## Films that contain tellurium: electron affinity, ionisation energy and band gap

We ran PBE+D3(BJ) calculations in GPAW 26.7.0 for 15 films that contain tellurium. The table shows the resulting electron affinity, ionisation energy and band gap. All crystal structures had been relaxed with PBE before these calculations.

| crystal | crystal structure | film | electron affinity (eV) | ionisation energy (eV) | band gap (eV) |
|---|---|---|---|---|---|
| MgTe2(111) | Pa-3 | 12.3 Å | 4.84 | 5.519 | 0.7 |
| Hg3TeSe2(010) | Imm2 | 6.8 Å | 4.51 | 5.081 | 0.6 |
| Mg2TeSe(10-10) | – | 7 Å, Se at the surface | 4.20 | 5.821 | 1.6 |
| Mg2TeS(10-10) | – | 7 Å, S at the surface | 4.16 | 5.650 | 1.5 |
| CdSnTe3(11-20) | R3m | 8.8 Å | 4.05 | 4.797 | 0.8 |
| CdTe(11-20) | wurtzite | 11.7 Å | 3.90 | 5.360 | 1.5 |
| Sb4Te3Se3(010) | C2/m | 8.3 Å | 3.72 | 4.794 | 1.1 |
| ZnCdTe2(11-20) | P3m1 | 9.0 Å | 3.71 | 5.417 | 1.7 |
| Zn4TeS3(10-10) | – | 13 Å, Te at the surface | 3.69 | 4.453 | 0.8 |
| MgCd2Te3(11-20) | P3m1 | 7.0 Å | 3.61 | 5.408 | 1.8 |
| Cd3TeSeS(11-20) | P3m1 | 4.4 Å | 3.50 | 5.679 | 2.2 |
| ZnTe(110) | zinc blende | 8.7 Å | 3.50 | 5.245 | 1.7 |
| MgTe(10-10) | wurtzite | 16.0 Å | 3.42 | 5.822 | 2.4 |
| BiSb3Te3Se3(010) | Cm | 4.2 Å | 3.16 | 4.687 | 1.5 |
| ZnBeTeS(11-20) | R3m | 7.8 Å | 3.04 | 5.305 | 2.3 |

Across the table, the electron affinity ranges from 3.04 eV for ZnBeTeS(11-20) to 4.84 eV for MgTe2(111). In most cases, the crystal with the larger band gap has the smaller electron affinity. Mg2TeSe(10-10) and Zn4TeS3(10-10) break the trend. With 1.6 eV, the band gap of Mg2TeSe(10-10) is larger than the 0.8 eV of Zn4TeS3(10-10). The electron affinity of Mg2TeSe(10-10) is larger, though: 4.20 eV against 3.69 eV. The 4 crystals that contain zinc have a mean electron affinity of 3.48 eV. For the others, the mean is 3.92 eV.